Results for crystals that contain sulfur: band gap, formation energy, volume per atom and density

Using the unnamed code with PBEsol, we calculated the band gap, formation energy, volume per atom and density of 11 crystals that contain sulfur. The table summarizes the values.

```
crystal             band gap (eV)  formation energy (eV/atom)  volume per atom (Å³)  density (g/cm³)
ZnBeS2 (Pmc2_1)               3.1                      -0.949                  16.6              3.5
Zn6Se5S (C2/m)                0.0                      -0.431                  17.9              6.3
CaHfS3 (Pnma)                 0.5                      -1.821                  20.8              5.0
Sc2GeTe2S2 (Imm2)             0.0                      -1.045                  24.0              4.8
ZnPb6S7 (R-3m)                0.0                      -0.528                  24.1              7.5
SrZr2PbS6 (Pmm2)              0.6                      -1.395                  24.9              4.5
ZnHgPb2S4 (Cm)                0.6                      -0.430                  25.1              6.7
ScGeBiTe2S2 (Pmm2)            0.0                      -0.565                  27.7              5.5
Cd8Te6SeS (Cm)                0.4                      -0.419                  32.1              5.7
CsCuMoS4 (F-43m)              1.5                      -0.561                  36.9              2.7
CsAgMoS4 (F-43m)              1.8                      -0.473                  42.6              2.6
```

The density ranges from 2.6 g/cm³ for CsAgMoS4 to 7.5 g/cm³ for ZnPb6S7. In most cases, a higher density goes together with a smaller band gap. Compare ZnHgPb2S4 and Sc2GeTe2S2: the density is higher for ZnHgPb2S4 (6.7 g/cm³ as opposed to 4.8 g/cm³), yet the band gap of ZnHgPb2S4 is larger, at 0.6 eV against 0.0 eV.